This page collects Poisson's ratio, density and Debye temperature for 14 crystals of two elements. All values come from PET-OMat-S calculations in UPET 0.3.1.

| crystal | Poisson's ratio | density (g/cm³) | elastic Debye temperature (K) |
|---|---|---|---|
| MgPb3 (P-6m2) | 0.44 | 9.0 | 79.5 |
| YTl3 (Cu3Au type) | 0.33 | 10.7 | 138.1 |
| ZnTe (zinc blende) | 0.30 | 5.4 | 199.6 |
| Ta6W (Fmmm) | 0.40 | 16.8 | 204.3 |
| PtS (P4_2/mmc) | 0.36 | 9.9 | 232.2 |
| SiSn (P-6m2) | 0.23 | 4.4 | 306.2 |
| Ni3Pd5 (Cmm2) | 0.36 | 10.7 | 312.4 |
| NbOs2 (cubic Laves) | 0.36 | 16.1 | 318.2 |
| CrCu5 (Cmmm) | 0.33 | 8.3 | 351.2 |
| TaGa3 (I4/mmm) | 0.26 | 10.1 | 354.6 |
| LuAl3 (Cu3Au type) | 0.19 | 5.7 | 410.0 |
| Ti3Ga (I4/mmm) | 0.29 | 5.4 | 412.9 |
| Si5Sn (Imm2) | 0.23 | 3.2 | 457.3 |
| SnC (rock salt) | 0.21 | 7.9 | 495.9 |

In most cases, a higher Poisson's ratio goes together with a higher density. The tendency does not hold for MgPb3 and YTl3. With 0.44 against 0.33, MgPb3 has the higher Poisson's ratio, yet its density (9.0 g/cm³) is lower than that of YTl3 (10.7 g/cm³). We see the same break for CrCu5 compared with TaGa3. The Poisson's ratio of CrCu5 is higher, at 0.33 against 0.26 for TaGa3, while its density is lower, at 8.3 g/cm³ against 10.1 g/cm³.